Calculations with LAK in VASP were carried out for 8 crystals that contain lutetium. The resulting band gaps are summarized in the table. The geometries used here had been obtained beforehand by relaxation with LDA. It should be kept in mind that the mean atomic mass follows from the formula and is not a calculated result.

```
crystal    structure  band gap (eV)  mean atomic mass (u)
LuScAl2O6      I-42m          3.642                 36.99
LuTaSi2O8      I-4m2          4.250                 45.01
Lu2AlGaO6       C2/m          4.822                 54.26
LuMo6S8          R-3          0.000                 67.14
LuYN2         P4/mmm          0.728                 72.97
Lu2CdS4       spinel          1.854                 84.37
Lu2SiGe       Pmn2_1          0.000                112.66
Lu2ScNb         Pmm2          0.000                121.95
```

Across the table, a higher mean atomic mass mostly coincides with a smaller band gap. Counter to the trend, Lu2AlGaO6 shows a band gap of 4.822 eV, which is larger than the 3.642 eV found for LuScAl2O6, even though Lu2AlGaO6 has the higher mean atomic mass (54.26 u against 36.99 u). Likewise, the mean atomic mass of Lu2CdS4 is higher than that of LuMo6S8 (84.37 u compared with 67.14 u), whereas its band gap is larger (1.854 eV against 0.000 eV). The 3 crystals that contain oxygen have a mean band gap of 4.238 eV, compared with 0.516 eV for the remaining crystals.